## Transverse speed of sound, density and estimated Vickers hardness of crystals that contain gallium

This page lists the transverse speed of sound, density and estimated Vickers hardness of 9 crystals that contain gallium. I calculated all values with PET-OMat-S in UPET 0.3.1.

```
crystal,transverse speed of sound (km/s),density (g/cm³),estimated Vickers hardness (GPa)
AlGa3P3N (Pmm2),3.794,3.96,8.6
GaB3Sb4 (Amm2),2.898,5.79,7.3
Al3Ga3AsP5 (P1),3.726,3.38,7.1
Al4GaAsP4 (Cm),3.946,2.92,6.9
Al3GaSbAs3 (Amm2),2.939,4.08,5.3
Ga5Sb4As (Cm),2.373,5.27,4.5
Ga5Sb4As (R3m),2.365,5.25,4.4
Al3GaSb4 (P-43m),2.572,4.38,4.4
GaIn2SbAs2 (Imm2),2.212,5.32,3.9
```

Of all entries, GaB3Sb4 has the highest density, at 5.79 g/cm³, and Al4GaAsP4 has the lowest, at 2.92 g/cm³. On the whole, transverse speed of sound falls as density rises in this table, with some exceptions. GaB3Sb4 does not fit the trend. Compared with Ga5Sb4As (R3m), its density is higher (5.79 g/cm³ against 5.25 g/cm³), while its transverse speed of sound is higher (2.898 km/s against 2.365 km/s). Mean density: 3.74 g/cm³ for the 5 crystals that contain aluminium, 5.41 g/cm³ for all others.